### Computed transverse speed of sound and mean nearest-neighbour distance of crystals of space group Imm2

This table collects calculated values of transverse speed of sound and mean nearest-neighbour distance for 12 crystals of space group Imm2. The calculations used Stillinger-Weber as implemented in LAMMPS 22 Jul 2025. These calculations say nothing about whether every crystal listed can be made. A few exist only on paper.

<table>
<tr><th>crystal</th><th>transverse speed of sound (km/s)</th><th>mean nearest-neighbour distance (Å)</th></tr>
<tr><td>Zn5SeS4</td><td>2.55</td><td>2.3575</td></tr>
<tr><td>Zn5Te2Se3</td><td>2.42</td><td>2.4951</td></tr>
<tr><td>Cd4HgTe4S</td><td>1.81</td><td>2.6938</td></tr>
<tr><td>ZnCdHgTe3</td><td>1.64</td><td>2.7275</td></tr>
<tr><td>Hg7SeS6</td><td>1.73</td><td>2.5425</td></tr>
<tr><td>Hg7Se6S</td><td>1.54</td><td>2.6055</td></tr>
<tr><td>ZnCd2Hg2S5</td><td>2.21</td><td>2.4769</td></tr>
<tr><td>CdHg4Te5</td><td>1.42</td><td>2.7979</td></tr>
<tr><td>Cd3TeSeS</td><td>2.23</td><td>2.6188</td></tr>
<tr><td>Hg5TeSe2S2</td><td>1.51</td><td>2.6058</td></tr>
<tr><td>Zn3TeSeS</td><td>2.61</td><td>2.4575</td></tr>
<tr><td>Hg5Te4Se</td><td>1.36</td><td>2.7329</td></tr>
</table>

The mean nearest-neighbour distance mostly falls as the transverse speed of sound rises. The tendency does not hold for Cd4HgTe4S and Hg7Se6S. Although the transverse speed of sound is higher for Cd4HgTe4S, at 1.81 km/s compared with 1.54 km/s, its mean nearest-neighbour distance of 2.6938 Å is larger than the 2.6055 Å of Hg7Se6S. The mean nearest-neighbour distance ranges from 2.3575 Å for Zn5SeS4 to 2.7979 Å for CdHg4Te5.